## Calculated defect formation energy, maximum shift of a host atom and outward shift of the neighbours of lanthanum vacancies in crystals that contain oxygen

Here we turn to 11 lanthanum vacancies in crystals that contain oxygen, whose defect formation energy, maximum shift of a host atom and outward shift of the neighbours were calculated with PET-OMat-S. All calculations were made in UPET 0.3.1, and the table below sets out the results.

```json
[
  {"crystal": "LaScAl2O6", "crystal structure": "Imm2", "defect": "La vacancy, cell of 39 atoms", "defect formation energy (eV)": 12.1, "max. shift of a host atom (Å)": 0.12, "mean outward shift of neighbours (Å)": 0.060},
  {"crystal": "KLaTi2O6", "crystal structure": "P4/mmm", "defect": "La vacancy, cell of 39 atoms", "defect formation energy (eV)": 12.1, "max. shift of a host atom (Å)": 0.12, "mean outward shift of neighbours (Å)": 0.094},
  {"crystal": "LaLuCO", "crystal structure": "R3m", "defect": "La vacancy, cell of 27 atoms", "defect formation energy (eV)": 4.6, "max. shift of a host atom (Å)": 0.17, "mean outward shift of neighbours (Å)": 0.150},
  {"crystal": "LaYCuO4", "crystal structure": "I4mm", "defect": "La vacancy, cell of 34 atoms", "defect formation energy (eV)": 12.1, "max. shift of a host atom (Å)": 0.18, "mean outward shift of neighbours (Å)": 0.109},
  {"crystal": "LaAlO3", "crystal structure": "I4/mcm", "defect": "La vacancy, cell of 39 atoms", "defect formation energy (eV)": 11.8, "max. shift of a host atom (Å)": 0.20, "mean outward shift of neighbours (Å)": 0.093},
  {"crystal": "LaGaO3", "crystal structure": "R-3c", "defect": "La vacancy, cell of 29 atoms", "defect formation energy (eV)": 12.1, "max. shift of a host atom (Å)": 0.22, "mean outward shift of neighbours (Å)": 0.219},
  {"crystal": "LaCuSO", "crystal structure": "P4/nmm", "defect": "La vacancy, cell of 31 atoms", "defect formation energy (eV)": 8.8, "max. shift of a host atom (Å)": 0.22, "mean outward shift of neighbours (Å)": 0.222},
  {"crystal": "La2Ti2O7", "crystal structure": "Fd-3m", "defect": "La vacancy, cell of 43 atoms", "defect formation energy (eV)": 11.7, "max. shift of a host atom (Å)": 0.23, "mean outward shift of neighbours (Å)": -0.056},
  {"crystal": "LaCuSeO", "crystal structure": "P4/nmm", "defect": "La vacancy, cell of 31 atoms", "defect formation energy (eV)": 7.9, "max. shift of a host atom (Å)": 0.24, "mean outward shift of neighbours (Å)": 0.239},
  {"crystal": "La2O3", "crystal structure": "P-3m1", "defect": "La vacancy, +1.5% biaxial strain in the (0001) plane, cell of 29 atoms", "defect formation energy (eV)": 11.8, "max. shift of a host atom (Å)": 0.99, "mean outward shift of neighbours (Å)": 0.348},
  {"crystal": "La2TiBiO6", "crystal structure": "R3", "defect": "La vacancy (site 2 of 2), cell of 29 atoms", "defect formation energy (eV)": 3.9, "max. shift of a host atom (Å)": 1.40, "mean outward shift of neighbours (Å)": 0.343}
]
```

Of all the crystals in the table, the La vacancy in La2O3 has the largest outward shift of the neighbours, 0.348 Å, and the La vacancy in La2Ti2O7 the smallest, -0.056 Å. A larger maximum shift of a host atom mostly goes together with a larger outward shift of the neighbours in this table, although some crystals depart from this. The La vacancy in La2Ti2O7 is an exception: its maximum shift of a host atom is larger than that of the La vacancy in LaLuCO (0.23 Å against 0.17 Å), yet its outward shift of the neighbours is smaller, -0.056 Å against 0.150 Å.